The table lists the lattice parameter b, volume per atom and lattice parameter c of 9 crystals of space group P-1. All values were calculated with rev-vdW-DF2 in Quantum ESPRESSO 7.5.

<table>
<tr><th>crystal</th><th>b (Å)</th><th>volume per atom (Å³)</th><th>c (Å)</th></tr>
<tr><td>PCl2</td><td>6.3155</td><td>26.955</td><td>6.454</td></tr>
<tr><td>PBr2</td><td>6.7145</td><td>30.659</td><td>6.781</td></tr>
<tr><td>SbI3Cl8</td><td>7.0968</td><td>31.557</td><td>7.689</td></tr>
<tr><td>PdPtSe2S2</td><td>5.7122</td><td>21.082</td><td>7.928</td></tr>
<tr><td>SiPb5O8</td><td>5.4254</td><td>15.841</td><td>8.044</td></tr>
<tr><td>GePb5O8</td><td>5.5352</td><td>16.411</td><td>8.049</td></tr>
<tr><td>SnPb5O8</td><td>5.8677</td><td>18.262</td><td>8.373</td></tr>
<tr><td>NbS3</td><td>6.7567</td><td>19.140</td><td>9.170</td></tr>
<tr><td>Hf4TiSnS12</td><td>6.8681</td><td>21.909</td><td>9.518</td></tr>
</table>

The volume per atom and the lattice parameter b tend to rise together. A larger volume per atom usually goes with a larger lattice parameter b. An exception is PCl2. Its volume per atom of 26.955 Å³ is larger than the 19.140 Å³ of NbS3. Its lattice parameter b of 6.3155 Å is smaller than the 6.7567 Å of NbS3. The 3 crystals that contain lead have a mean volume per atom of 16.838 Å³. The others have a mean of 25.217 Å³.